Films with (100) faces that contain copper: work function, surface energy, mean nearest-neighbour distance and density of states near the Fermi level

The table lists work function, surface energy, mean nearest-neighbour distance and density of states near the Fermi level for 11 films with (100) faces that contain copper. All values were calculated with r2SCAN in the unnamed plane-wave code.

| crystal | crystal structure | film | work function (eV) | surface energy (J/m²) | mean nearest-neighbour distance (Å) | DOS within 0.2 eV of the Fermi level (states/eV per atom) |
|---|---|---|---|---|---|---|
| CoCuGe2(100) | Pmn2_1 | 8.7 Å | 4.6 | 1.46 | 2.3230 | 0.566 |
| Cu2SnTe3(100) | Imm2 | 8.6 Å | 5.1 | 0.36 | 2.5689 | 0.553 |
| TlCu2Se2(100) | I4/mmm | 7.6 Å | 5.2 | 0.39 | 2.5459 | 0.495 |
| NiCu5(100) | C2/m | 12.2 Å | 4.9 | 1.61 | 2.4862 | 0.456 |
| In4CuAg(100) | I422 | 6.8 Å | 4.2 | 0.53 | 2.7149 | 0.423 |
| Al5Cu3Ru2(100) | C2/m | 12.1 Å | 4.6 | 2.25 | 2.4817 | 0.422 |
| Al6CuPt2(100) | I4/mmm | 8.3 Å | 4.5 | 1.49 | 2.4803 | 0.421 |
| ZnGaCuIr(100) | I-4m2 | 7.6 Å | 4.5 | 1.59 | 2.5120 | 0.375 |
| Cu3Sb(100) | Pmmn | 6.4 Å | 4.5 | 0.73 | 2.5505 | 0.237 |
| Ba2CuO3(100) | Immm | 7.5 Å | 2.0 | 1.03 | 2.1176 | 0.237 |
| AlCu(100) | C2/m | 18.9 Å | 3.9 | 1.50 | 2.4495 | 0.227 |

The largest work function belongs to TlCu2Se2(100) (5.2 eV). The smallest work function belongs to Ba2CuO3(100) (2.0 eV). Look at work function and density of states near the Fermi level side by side. A larger work function usually comes with a higher density of states near the Fermi level. Not every crystal fits. TlCu2Se2(100) has a larger work function than CoCuGe2(100) (5.2 eV against 4.6 eV), but a lower density of states near the Fermi level (0.495 states/eV per atom against 0.566 states/eV per atom).